The work function, mean nearest-neighbour distance and surface energy shown here for 9 films that contain nickel come from PBEsol calculations run in VASP.

| crystal | crystal structure | film | work function (eV) | mean nearest-neighbour distance (Å) | surface energy (J/m²) |
|---|---|---|---|---|---|
| NiMo(101) | P4/mmm | 10.7 Å | 4.98 | 2.5600 | 2.57 |
| KNi2Se2(100) | I4/mmm | 7.8 Å | 3.84 | 2.4959 | 0.43 |
| Al4Ni(110) | I4/m | 8.6 Å | 4.40 | 2.4509 | 0.77 |
| NiCu(001) | C2/m | 8.5 Å | 4.73 | 2.4251 | 2.16 |
| NiRuSi2(110) | P4/mmm | 8.2 Å | 4.78 | 2.4113 | 1.31 |
| CoNi3(100) | I4/mmm | 5.2 Å | 4.98 | 2.4106 | 2.73 |
| FeNi5(110) | Pmmm | 4.0 Å | 5.13 | 2.3894 | 2.29 |
| NiGe(100) | Pnma | 8.0 Å | 4.70 | 2.3492 | 2.02 |
| VNiP(110) | half-Heusler | 3.8 Å | 4.37 | 2.2766 | 1.72 |

Of all entries, CoNi3(100) has the highest surface energy, at 2.73 J/m², and KNi2Se2(100) the lowest, at 0.43 J/m². Work function and surface energy tend to rise together here: a higher surface energy mostly comes with a larger work function. NiGe(100) and NiRuSi2(110) go against this tendency. The surface energy of NiGe(100) is higher (2.02 J/m² against 1.31 J/m²), but its work function is smaller (4.70 eV against 4.78 eV).